# Calculated effective electron mass and minimum direct gap for crystals of four elements

Values of effective electron mass and minimum direct gap for 12 crystals of four elements are given below. They were computed with SIESTA using PBEsol+D3(BJ). Structure relaxation was carried out with PBE+D3(BJ) prior to the calculations reported here.

```
crystal,electron mass (mₑ),minimum direct gap (eV)
LuTlAsCl (R3m),0.69,2.3
Al4Te2SeS (P3m1),0.43,1.3
Sb4Se3SI4 (Pm),0.30,1.3
Bi4Se3SI4 (Pm),0.30,1.5
As4Se3SI4 (Pm),0.22,1.1
GaInSeS (Cm),0.12,0.7
BiSbTeSe2 (R3m),0.12,0.3
BiSbTeSe2 (P2/m),0.11,0.3
Ga4Te2SeS (P3m1),0.11,0.4
Ga3In3Se4S2 (Cm),0.10,0.5
In8Te2Se3S3 (Pm),0.09,0.4
Ga3InTeSe3 (P3m1),0.07,0.3
```

Crystals with a larger effective electron mass tend to have a larger minimum direct gap. BiSbTeSe2 (R3m) and Ga3In3Se4S2 do not follow this tendency. The effective electron mass of BiSbTeSe2 (R3m) is larger (0.12 mₑ vs. 0.10 mₑ), yet its minimum direct gap is smaller than that of Ga3In3Se4S2 (0.3 eV vs. 0.5 eV). Crystals that contain indium (4 entries) have a mean effective electron mass of 0.10 mₑ, the others one of 0.28 mₑ. Effective electron mass: maximum 0.69 mₑ for LuTlAsCl, minimum 0.07 mₑ for Ga3InTeSe3.